Below, 6 films with (311) faces are listed together with their minimum direct gap and electron affinity. All values were computed in the unnamed code with r2SCAN.

```
crystal     crystal structure             film  minimum direct gap (eV)  electron affinity (eV)
SrF2(311)            fluorite           10.6 Å                      6.2                   1.060
CaF2(311)            fluorite           16.3 Å                      6.6                   1.063
Li2O(311)        antifluorite            5.5 Å                      2.7                   1.162
Mg2Si(311)       antifluorite           22.9 Å                      0.2                   3.608
Si(311)               diamond  9.8 Å, H-capped                      1.7                   3.617
Cu2O(311)               Pn-3m            5.1 Å                      0.9                   4.414
```

- With 6.6 eV, CaF2(311) has the largest minimum direct gap of all entries, whereas the minimum direct gap of Mg2Si(311), 0.2 eV, is the smallest.
- Electron affinity and minimum direct gap are negatively correlated in this set: crystals whose electron affinity is larger mostly have a smaller minimum direct gap.
- This does not apply to every pair. CaF2(311) has a larger electron affinity than SrF2(311) (1.063 eV and 1.060 eV) and nevertheless a larger minimum direct gap (6.6 eV and 6.2 eV).